We calculated the band gaps of 6 crystals of space group R3 that contain oxygen with PBE, using GPAW 26.7.0. The results are summarized in the table. The crystal structures had been relaxed with PBEsol before these calculations. Unlike the other columns, the mean atomic mass is taken from the formula, not calculated.

```
crystal	mean atomic mass (u)	band gap (eV)
Li7TiO6	13.75	0.00
Li7ZrO6	16.84	0.00
Li7HfO6	23.08	0.00
Zn3TeO6	41.97	1.25
MgCdSn2O6	47.01	1.74
Li2Ta3NbAg2O12	52.87	2.06
```

On the whole, the mean atomic mass and the band gap rise together: a higher mean atomic mass mostly goes with a larger band gap.